The minimum direct gaps of 17 crystals of four elements were obtained from PBE0 calculations performed with VASP and are collected in the table. All structures had been relaxed previously, using PBE. The mean atomic mass was determined from the formula of each crystal, not from the calculations.

```
crystal              mean atomic mass (u)  minimum direct gap (eV)
Ba3Sr3Ge2S2 (P-4m2)                    88                    0.567
AlGa2InSb4 (R3m)                       96                    0.769
MgHgTeSe (R3m)                        108                    1.532
Mg2Hg3SeS4 (R3m)                       86                    1.858
GaInBN3 (P3m1)                         40                    2.531
KBa2PCl2 (P-6m2)                       69                    2.720
CsSnPbI5 (Fmmm)                       137                    3.272
GaIn2BiO6 (R3)                         60                    4.242
SrTi2PbO6 (I4mm)                       49                    4.345
BaTi2PbO6 (I4mm)                       54                    4.456
Ba2SrTi3O9 (Pmm2)                      43                    4.554
LaScAl2O6 (P4/mmm)                     33                    4.762
YNbSi2O8 (I-4)                         30                    5.029
CdSi2GeO7 (C2)                         32                    5.524
YMg2NbO6 (Cc)                          33                    5.818
SiGeN2O (Cc)                           29                    5.903
LaScSi2O7 (C2)                         32                    7.353
```

Crystals with a higher mean atomic mass tend to have a smaller minimum direct gap. CsSnPbI5 goes against this: its mean atomic mass is higher than that of Ba3Sr3Ge2S2 (137 u against 88 u), yet its minimum direct gap is larger (3.272 eV against 0.567 eV). A mean minimum direct gap of 5.199 eV is obtained for the 10 crystals that contain oxygen, compared with 1.893 eV for the rest.